**Crystals that contain antimony: mean nearest-neighbour distance, effective electron mass and formation energy**

Each of the 12 crystals that contain antimony below appears with its mean nearest-neighbour distance, effective electron mass and formation energy, computed with r2SCAN in VASP.

```
crystal,structure,mean nearest-neighbour distance (Å),electron mass (mₑ),formation energy (eV/atom)
AlIn3Sb2P2,C2,2.57,0.061,-0.28
SnPbSb2Cl2O4,Amm2,2.38,0.377,-1.43
Al3In2Sb2P3,Cm,2.47,0.378,-0.39
Al3Sb2As,Imm2,2.54,0.360,-0.36
Al5SbAs5P,Cm,2.45,0.336,-0.42
In3SbP2,I-4m2,2.62,0.033,-0.28
AlCdSbSe,R3m,2.55,0.120,-0.54
KNaSb2O6,R3,2.08,0.425,-1.83
Al3Ga2InSb6,Pm,2.68,0.073,-0.24
Ga4SbAsP2,Cm,2.42,0.090,-0.36
Ti2Sb2O7,Fd-3m,2.03,0.744,-2.32
MgGeSb2,Pna2_1,2.68,0.356,-0.13
```

Crystals with a higher formation energy mostly have a larger mean nearest-neighbour distance as well. For Ga4SbAsP2 and AlCdSbSe, the tendency is reversed. Although Ga4SbAsP2 has the higher formation energy (-0.36 eV/atom against -0.54 eV/atom), its mean nearest-neighbour distance of 2.42 Å is smaller than that of AlCdSbSe, 2.55 Å. The 3 crystals that contain oxygen have a mean formation energy of -1.86 eV/atom, while the others average -0.33 eV/atom.